# Point defects in crystals that contain zinc: calculated distance to the site's neighbours and change in volume per atom

The distance to the site's neighbours and change in volume per atom given below for 8 point defects in crystals that contain zinc come from calculations with MACE-MPA-0 in MACE 0.3.16.

```
crystal     crystal structure                                           defect  mean distance to neighbours (Å)  change in volume (%)
Zn2SeS                   P3m1  11.1% I, +1% biaxial strain in the (0001) plane                           2.7891                   1.0
Zn3CdS4                  P3m1                                         12.5% Bi                           2.7470                   5.1
ZnCu4                   P-6m2                                         4.17% Fe                           2.5975                   0.0
ZnCd3Te3Se                R3m                       As-doped, cell of 32 atoms                           2.5500                  -1.0
ZnSe              zinc blende                       Fe-doped, cell of 54 atoms                           2.4620                  -0.2
ZnCdGeSnO6                 R3                       Sb-doped, cell of 40 atoms                           2.0310                  -1.4
ZnS               zinc blende                        B-doped, cell of 54 atoms                           1.9859                  -2.1
MgZn3O4                    Cm                       Al-doped, cell of 32 atoms                           1.8145                  -0.5
```

The change in volume per atom and the distance to the site's neighbours broadly rise together: a larger change in volume per atom usually comes with a larger distance to the site's neighbours. Al-doped MgZn3O4 and Sb-doped ZnCdGeSnO6 go against this tendency: with a change in volume per atom of -0.5 %, Al-doped MgZn3O4 exceeds Sb-doped ZnCdGeSnO6 (-1.4 %) in this respect, yet its distance to the site's neighbours, 1.8145 Å, is smaller than that of Sb-doped ZnCdGeSnO6, 2.0310 Å. Averaged over the 3 crystals that contain selenium, the distance to the site's neighbours is 2.6004 Å, whereas the remaining crystals average 2.2352 Å.